## Computed surface energy, minimum direct gap and mean nearest-neighbour distance for films with (100) faces

The surface energy, minimum direct gap and mean nearest-neighbour distance given here for 7 films with (100) faces are results of r2SCAN calculations run in VASP.

| crystal | crystal structure | film | surface energy (J/m²) | minimum direct gap (eV) | mean nearest-neighbour distance (Å) |
|---|---|---|---|---|---|
| SiO2(100) | P4_12_12 | 10.1 Å | 2.2 | 3.04 | 1.5752 |
| ThSO(100) | P4/nmm | 9.8 Å | 1.2 | 2.33 | 2.5112 |
| Al2AsP(100) | Pmn2_1 | 5.9 Å | 0.9 | 1.69 | 2.3528 |
| LaCuSO(100) | P4/nmm | 7.9 Å | 0.8 | 2.05 | 2.2660 |
| KCdSb(100) | P4/nmm | 9.6 Å | 0.4 | 0.79 | 3.0900 |
| ZnCdHgTe3(100) | Imm2 | 4.5 Å | 0.2 | 1.86 | 2.6764 |
| Sn4PbTe4Se(100) | I4/mmm | 4.4 Å | 0.2 | 1.30 | 2.9311 |

Of all entries, SiO2(100) has the largest minimum direct gap (3.04 eV) and KCdSb(100) the smallest minimum direct gap (0.79 eV). The minimum direct gap tends to fall as the mean nearest-neighbour distance rises across the table.

ThSO(100) has a larger mean nearest-neighbour distance than Al2AsP(100), 2.5112 Å against 2.3528 Å. Its minimum direct gap is nevertheless larger, 2.33 eV against 1.69 eV. The 3 crystals that contain oxygen have a mean minimum direct gap of 2.47 eV. The others have a mean minimum direct gap of 1.41 eV.